# The band gaps of crystals of space group P4/mmm that contain oxygen compared

Here we look at 9 crystals of space group P4/mmm that contain oxygen. Their band gaps, given in the table, come from calculations with HSE06@PBE carried out in GPAW. The crystal structures used here had been relaxed beforehand with another method, PBEsol. The mean atomic mass in the table is not a result of the calculations but follows directly from the formula.

| crystal | band gap (eV) | mean atomic mass (u) |
|---|---|---|
| ZrHfSn2O6 | 2.744 | 60 |
| ZrHfGe2O6 | 2.751 | 51 |
| BaZrAl2O6 | 3.596 | 38 |
| KLaZr2O6 | 4.904 | 46 |
| ZrHfPb2O6 | 3.515 | 78 |
| BaSrZrSnO6 | 3.674 | 53 |
| KZr2AlO6 | 1.289 | 34 |
| KYSn2O6 | 3.211 | 46 |
| NaZr2BiO6 | 3.337 | 51 |

The band gap ranges from 1.289 eV for KZr2AlO6 up to 4.904 eV for KLaZr2O6. Sorting the crystals by mean atomic mass leaves the band gap scattered, so within this table the two are not clearly related. Consider ZrHfGe2O6 2.751 eV, ZrHfSn2O6 2.744 eV, ZrHfPb2O6 3.515 eV. Although one element simply moves down its group, the band gap follows no steady trend.